The table collects calculated change in volume per atom and distance to the site's neighbours for 10 point defects in crystals that contain indium. The method was r2SCAN, and the program VASP.

| crystal | crystal structure | defect | change in volume (%) | mean distance to neighbours (Å) |
|---|---|---|---|---|
| InSnO4 | I-4m2 | Ge-doped, cell of 30 atoms | -2.466 | 1.8930 |
| AlInO3 | P6_3/mmc | F-doped, cell of 30 atoms | 2.075 | 1.9469 |
| ScGaInN3 | P3m1 | 8.33% O | 0.686 | 2.2701 |
| InP3 | R-3m | 16.7% As | 2.571 | 2.3250 |
| InP | zinc blende | Li-doped, cell of 32 atoms | -1.145 | 2.4503 |
| AlInAsP | R3m | Ge-doped, cell of 28 atoms | 0.867 | 2.5313 |
| In4As3P | R3m | Se-doped, cell of 32 atoms | 1.284 | 2.7503 |
| InAlSb2 | R3m | 25% Cd, −1% biaxial strain in the (0001) plane | 1.423 | 2.7610 |
| AlGa3In2Sb6 | P3m1 | Cd-doped, cell of 36 atoms | -0.319 | 2.7662 |
| AlGaInSb3 | Cm | Mg-doped, cell of 24 atoms | -0.788 | 2.7773 |

Knowing the distance to the site's neighbours of a crystal in this table tells us little about its change in volume per atom. Of all the crystals listed, InP3 with 16.7% As has the largest change in volume per atom (2.571 %) and Ge-doped InSnO4 the smallest (-2.466 %). A similar distance to the site's neighbours does not mean a similar change in volume per atom. For Se-doped In4As3P the values are 2.7503 Å and 1.284 %, for Mg-doped AlGaInSb3 they are 2.7773 Å and -0.788 %.